Using PBE in GPAW 26.7.0, we computed the maximum atomic spin moment, effective hole mass and mean nearest-neighbour distance of 19 crystals that contain manganese. The table summarizes what came out.

```
crystal      structure  max. spin moment of an atom (μB)  hole mass (mₑ)  mean nearest-neighbour distance (Å)
MnF2            rutile                             4.492           2.017                                 2.14
Mn3ZnF8           P2/m                             4.491           3.737                                 2.11
TiMnO3             R-3                             4.211           2.608                                 1.94
KMnI3         P6_3/mmc                             4.210           1.399                                 3.13
MnCdTe2           P3m1                             4.201           0.186                                 2.77
MnZn4S5         P6_3mc                             4.194           0.691                                 2.36
MnCdTe2         Pmn2_1                             4.193           0.192                                 2.76
MnAl2Te4         I-42m                             4.056           0.705                                 2.67
NaMn2InTe4       I-42m                             4.016           1.364                                 2.77
LiMn2InTe4       I-42m                             4.008           1.306                                 2.73
Mn2InCuTe4       I-42m                             3.968           1.698                                 2.66
Mn2BiBr          P-6m2                             3.941           0.429                                 2.87
Mn2PCl            R-3m                             3.677           0.796                                 2.51
Sr2MnSnO6        P-3m1                             2.730           3.101                                 2.09
Ba3Mn4PbO12      P-3m1                             2.692           2.906                                 2.11
Ba3SrMn4O12      P-3m1                             2.682           2.355                                 2.11
Ba3CaMn4O12      P-3m1                             2.679           2.403                                 2.11
MnCdO3          I4/mcm                             2.578           2.331                                 1.99
MnO2            P4_2nm                             2.500           2.109                                 1.88
```

Of the crystals listed, Mn3ZnF8 has the largest effective hole mass (3.737 mₑ) and MnCdTe2 (P3m1) has the smallest effective hole mass (0.186 mₑ). In most rows, a larger mean nearest-neighbour distance is paired with a smaller effective hole mass. Treat this as a tendency, not a rule.

When Mn3ZnF8 and MnO2 are compared, the tendency is reversed: Mn3ZnF8 has the larger mean nearest-neighbour distance, 2.11 Å against 1.88 Å, yet its effective hole mass is larger, 3.737 mₑ against 2.109 mₑ. Compare MnF2 (mean nearest-neighbour distance 2.14 Å) with Mn3ZnF8 (mean nearest-neighbour distance 2.11 Å). The mean nearest-neighbour distance is nearly the same, yet the effective hole mass is 2.017 mₑ in one case and 3.737 mₑ in the other. Averaged over the 7 crystals that contain oxygen, the effective hole mass is 2.545 mₑ, compared with 1.210 mₑ for the remaining crystals. The calculations cover structures regardless of whether they can be made. Some of these crystals exist only on paper.